Calculations with PW91 in FLEUR were made for 18 crystals that contain scandium, and the minimum direct gaps obtained from them are listed below. Relaxation of the crystal structures had been carried out earlier, with PBE. The column with the mean atomic mass did not come from the calculations but from the formulas.

| crystal | structure | minimum direct gap (eV) | mean atomic mass (u) |
|---|---|---|---|
| ScInO3 | P6_3/mmc | 2.2 | 41.6 |
| Sc2Al2InN5 | C2/m | 1.6 | 32.9 |
| Sc5Ga2N7 | R-3m | 1.4 | 33.0 |
| ScAgO2 | P6_3/mmc | 2.6 | 46.2 |
| Y2Sc2InN5 | R3m | 1.3 | 45.3 |
| Sc7AlN8 | P2/m | 0.1 | 28.4 |
| Sc3AlN4 | C2/m | 1.4 | 27.2 |
| ScInN2 | P-4m2 | 1.8 | 46.9 |
| Sc3C2I | P-3m1 | 0.7 | 47.6 |
| YSc2Al2N5 | C2/m | 1.6 | 30.3 |
| Sc2AlN3 | P-3m1 | 1.9 | 26.5 |
| Sc7InN8 | P2/m | 0.4 | 33.8 |
| ScAlN2 | P3m1 | 3.2 | 25.0 |
| LiScCoH5 | P4/nmm | 0.2 | 14.5 |
| Sc2GaN3 | P-3m1 | 2.0 | 33.6 |
| Sc7GaN8 | P2/m | 0.3 | 31.0 |
| Sc3InO6 | R3 | 3.8 | 34.6 |
| ScInN2 | C2/m | 1.5 | 46.9 |

The minimum direct gap ranged from 0.1 eV for Sc7AlN8 to 3.8 eV for Sc3InO6. The minimum direct gap and the mean atomic mass did not show any clear connection here.